Calculations with PBE in VASP 6.6.1 have given us the densities of 15 crystals that contain boron, which are set out in the table below. The mean atomic mass in the table is not a result of the calculations but follows directly from the formula.

\begin{tabular}{lrrr}
\hline
crystal & structure & mean atomic mass (u) & density (g/cm³) \\
\hline
Zr7B & P-6m2 & 81.17 & 6.21 \\
HfBF & P4/nmm & 69.43 & 8.66 \\
Si3B3I & Pm-3m & 34.80 & 3.43 \\
KBF3 & P6\_3/mmc & 21.38 & 2.67 \\
Al3BP2 & P-6m2 & 25.62 & 1.71 \\
NaB3 & Cu3Au type & 13.86 & 2.56 \\
BO & rock salt & 13.40 & 3.03 \\
TiB4 & Cmmm & 18.22 & 3.63 \\
AlB2P3 & R-3m & 23.59 & 2.69 \\
B3P & C2 & 15.85 & 2.91 \\
AlB2Sb3 & P6/mmm & 68.98 & 5.62 \\
Ta3B2N & R-3m & 96.41 & 12.96 \\
BN & CsCl type & 12.41 & 3.30 \\
In3B2H3 & Pm-3m & 46.14 & 5.61 \\
HfB & CsCl type & 94.65 & 11.65 \\
\hline
\end{tabular}

The table suggests that a higher mean atomic mass goes, more often than not, with a higher density. Against this trend, Al3BP2 combines a higher mean atomic mass than BN (25.62 u versus 12.41 u) with a density that is lower (1.71 g/cm³ versus 3.30 g/cm³). In spite of its heavier atoms, Al3BP2 is less dense than BN, and this is explained by the larger volume per atom of Al3BP2: 24.94 Å³, while that of BN is 6.25 Å³. Because density equals mean atomic mass over volume per atom, this is sufficient to reverse the order set by the masses. The density ranges from 1.71 g/cm³ for Al3BP2 up to 12.96 g/cm³ for Ta3B2N. If we group together the 3 crystals that contain phosphorus, their mean density comes to 2.44 g/cm³, while the other crystals average 5.78 g/cm³.